# Calculated distance to the site's neighbours, substitution energy and change in volume per atom for point defects in crystals that contain carbon

The table below lists distance to the site's neighbours, substitution energy and change in volume per atom for 9 point defects in crystals that contain carbon, all calculated with PET-MAD-S 1.6 in UPET.

| crystal | crystal structure | defect | mean distance to neighbours (Å) | substitution energy (eV) | change in volume (%) |
|---|---|---|---|---|---|
| ZrHfCN | P4/mmm | Pb-doped, cell of 32 atoms | 2.4744 | 6.3 | 2.3 |
| TaNb3C4 | P-6m2 | Sb-doped, cell of 32 atoms | 2.1972 | 5.9 | 1.2 |
| Lu6ZnSnC2 | P4/mmm | Si-doped, cell of 30 atoms | 2.5544 | 2.6 | 4.4 |
| Ti3AlC | Pm-3m | B-doped, cell of 35 atoms | 2.1318 | 1.4 | 1.0 |
| V2AlC | P6_3/mmc | B-doped, cell of 32 atoms | 2.0441 | 0.9 | 0.6 |
| Si7C | P-43m | Li-doped, cell of 32 atoms | 1.9877 | 0.8 | −0.9 |
| HfNb3Al2C2 | P3m1 | Ta-doped, cell of 32 atoms | 2.1555 | 0.0 | −0.1 |
| Ti2C | R-3m | F-doped, cell of 36 atoms | 2.2201 | −1.2 | −0.2 |
| Hf2Ti4C3N3 | Cm | F-doped, cell of 24 atoms | 2.3242 | −2.4 | 0.8 |

In most cases a larger distance to the site's neighbours goes along with a larger change in volume per atom. The trend breaks for F-doped Ti2C and B-doped Ti3AlC. With 2.2201 Å against 2.1318 Å, the distance to the site's neighbours of F-doped Ti2C is larger, while its change in volume per atom of −0.2 % is smaller than the 1.0 % of B-doped Ti3AlC.